**Minimum direct gap and mean nearest-neighbour distance of sheets that contain sulfur**

This entry covers 6 sheets that contain sulfur. Their minimum direct gap and mean nearest-neighbour distance were calculated with revPBE+D3(BJ), using SIESTA.

| crystal | form | minimum direct gap (eV) | mean nearest-neighbour distance (Å) |
|---|---|---|---|
| Ga2SeS | single layer | 2.47 | 2.4337 |
| In2SeS | single layer | 1.92 | 2.6249 |
| SnSeS | 3 layers | 1.23 | 2.6612 |
| BiSbTe2S | single layer | 1.06 | 2.9433 |
| InSbTe2S | single layer | 0.85 | 2.8662 |
| Sn4TeSe4S3 | 2 layers | 0.71 | 2.6996 |

The largest minimum direct gap here is 2.47 eV, for Ga2SeS. The smallest is 0.71 eV, for Sn4TeSe4S3. A larger mean nearest-neighbour distance usually goes with a smaller minimum direct gap here. This is a tendency, not a strict rule. BiSbTe2S and Sn4TeSe4S3 do not fit the tendency. The mean nearest-neighbour distance is 2.9433 Å for BiSbTe2S and 2.6996 Å for Sn4TeSe4S3. The minimum direct gap is 1.06 eV for BiSbTe2S and 0.71 eV for Sn4TeSe4S3, so the minimum direct gap of BiSbTe2S is larger.